**Films that contain aluminium: density of states near the Fermi level and work function**

For 9 films that contain aluminium, the density of states near the Fermi level and work function were calculated with PBEsol, using Quantum ESPRESSO. The results are given in the following table.

| crystal | crystal structure | film | DOS within 0.2 eV of the Fermi level (states/eV per atom) | work function (eV) |
|---|---|---|---|---|
| Ti4Al6Rh5Ru5(110) | – | 10 Å, Ti at the surface | 0.65 | 4.8 |
| AlNi2Pt(110) | – | 8 Å, Pt at the surface | 0.80 | 5.2 |
| Al2CoNi(110) | – | 8 Å, Al at the surface | 0.62 | 4.9 |
| Sc2Al(10-10) | P6_3/mmc | 4.2 Å | 1.41 | 3.5 |
| AlNi(110) | – | 8 Å, Al at the surface | 0.53 | 4.8 |
| Al4Ni3(001) | C2/m | 4.5 Å | 0.60 | 4.5 |
| AlPt(001) | – | 7 Å, Al at the surface | 0.32 | 4.6 |
| Al2CuRu(110) | P4/mmm | 6.4 Å | 0.44 | 4.8 |
| Al4Cd(10-11) | R-3m | 10.0 Å | 0.45 | 4.1 |

Ordering the crystals by work function did not bring their density of states near the Fermi level into any evident pattern. The highest density of states near the Fermi level in the table was found for Sc2Al(10-10) (1.41 states/eV per atom), the lowest for AlPt(001) (0.32 states/eV per atom).